# Computed gap between filled and empty levels and defect formation energy of point defects in crystals that contain tin

Listed are 11 point defects in crystals that contain tin with their gap between filled and empty levels and defect formation energy, all calculated with PBE as implemented in VASP.

```
crystal    crystal structure                                             defect  gap between filled and empty levels (eV)  defect formation energy (eV)
Si7Sn5                  P3m1                   F interstitial, cell of 37 atoms                                      0.00                          −2.7
Si2Ge3Sn                P3m1  Si-on-Sn antisite (site 1 of 2), cell of 36 atoms                                      0.03                          −0.3
Cd2SnO4                 Pbam                Sn-on-Cd antisite, cell of 28 atoms                                      0.03                           0.3
Ge4SnTe4S                R3m         Te vacancy (site 4 of 4), cell of 29 atoms                                      0.00                           2.2
Si3Ge4Sn                P3m1         Si vacancy (site 1 of 6), cell of 47 atoms                                      0.00                           2.3
GeSnSe4                    –                Sn vacancy, sheet, cell of 35 atoms                                      0.04                           3.5
HfSnO4                 F-43m                        O vacancy, cell of 23 atoms                                      2.88                           3.6
SnO                        –                 O vacancy, sheet, cell of 35 atoms                                      1.38                           4.0
Si2SnC3                   Cm         Sn vacancy (site 2 of 2), cell of 23 atoms                                      0.00                           4.7
La2SnPbO6                R-3                       La vacancy, cell of 29 atoms                                      0.00                           9.3
GeSnO4                P2_1/c                       Sn vacancy, cell of 35 atoms                                      0.00                          10.8
```

The defect formation energy of the Sn vacancy in GeSnO4, 10.8 eV, is the highest defect formation energy listed, while that of the F interstitial in Si7Sn5, −2.7 eV, is the lowest defect formation energy. Knowing the gap between filled and empty levels of a crystal here says little about its defect formation energy.